The table lists the band gap and effective electron mass of 9 sheets that contain tin, calculated with LDA in GPAW 26.7.0.

| crystal | band gap (eV) | electron mass (mₑ) |
|---|---|---|
| Sc2SnTe4 | 0.36 | 0.8 |
| Ba2GeSnTe4 | 0.47 | 0.3 |
| Ba2GeSnSe4 | 0.48 | 0.3 |
| ScSnSbTe4 | 0.53 | 0.2 |
| Ba2GeSnS4 | 0.57 | 0.3 |
| PtSnSe4 | 0.73 | 0.4 |
| PtSnSeS3 | 0.87 | 0.5 |
| PtSnS4 | 1.12 | 0.5 |
| HgSnSe2 | 1.31 | 0.3 |

No clear trend links the band gap to the effective electron mass here. The band gap ranges from 0.36 eV for Sc2SnTe4 to 1.31 eV for HgSnSe2. The mean band gap is 0.45 eV for the 3 crystals that contain tellurium and 0.85 eV for the others.